The table below lists the density of states at the Fermi level and volume per atom of 13 crystals that contain antimony, as calculated with PBEsol in the unnamed code.

```
crystal      structure  DOS at the Fermi level (states/eV per atom)  volume per atom (Å³)
AlGa2Sb4As       P-4m2                                         0.15                 30.02
In2BSb2As         Imm2                                         0.07                 26.04
Sr2Mn2ZnSb3       I4mm                                         0.65                 25.46
CdAuSb          P4/nmm                                         0.33                 24.61
Zn2SbI           P-6m2                                         0.31                 24.41
CoSb6Se2         P-62m                                         0.69                 23.58
InTlSbN           P3m1                                         0.43                 23.08
CoSb6S2          P-62m                                         0.75                 22.41
MnAuSb          P4/nmm                                         0.57                 20.22
Al3Sb           I4/mmm                                         0.49                 19.35
InBSbN            P3m1                                         0.15                 17.07
CrSbO3            P4mm                                         0.16                 11.57
NiSbO3            P4mm                                         0.41                 10.98
```

The volume per atom and the density of states at the Fermi level of these crystals do not appear to be related in any clear way. The highest density of states at the Fermi level in the table belongs to CoSb6S2 (0.75 states/eV per atom). The lowest belongs to In2BSb2As (0.07 states/eV per atom). The 3 crystals that contain indium have a mean density of states at the Fermi level of 0.22 states/eV per atom, compared with 0.45 states/eV per atom for the remaining crystals.